## Maximum zone-centre phonon frequency without LO shift, minimum optical phonon frequency and density of crystals that contain sulfur

Calculated values, PBE+D3 in SIESTA 5.4.2: maximum zone-centre phonon frequency without LO shift, minimum optical phonon frequency and density for 9 crystals that contain sulfur, one row per crystal.

| crystal | structure | max. phonon at Γ, no LO shift (cm⁻¹) | min. optical phonon at Γ (cm⁻¹) | density (g/cm³) |
|---|---|---|---|---|
| Ga2S3 | Cc | 389.13 | 71 | 3.6 |
| ZnCd3S4 | P-43m | 310.49 | 58 | 4.7 |
| ZnS | P6_222 | 338.88 | 52 | 4.5 |
| InS | R3m | 290.71 | 47 | 4.5 |
| Zn5CdSeS5 | P3m1 | 367.21 | 31 | 4.5 |
| Al2SeS | P-6m2 | 485.10 | 24 | 2.9 |
| In4Se3S | P3m1 | 261.17 | 21 | 5.1 |
| Ga4Se3S | P3m1 | 325.92 | 18 | 4.6 |
| InAgTeS | I2_12_12_1 | 286.88 | 13 | 5.5 |

InAgTeS has the highest density in the table (5.5 g/cm³), and Al2SeS has the lowest density (2.9 g/cm³). As a rough rule, a higher maximum zone-centre phonon frequency without LO shift comes with a lower density in these crystals. One exception is Ga4Se3S: its maximum zone-centre phonon frequency without LO shift is higher than that of InS (325.92 cm⁻¹ against 290.71 cm⁻¹), yet its density is higher (4.6 g/cm³ against 4.5 g/cm³). I split the table: the 3 crystals that contain indium average 5.0 g/cm³ in density, the remaining ones 4.1 g/cm³.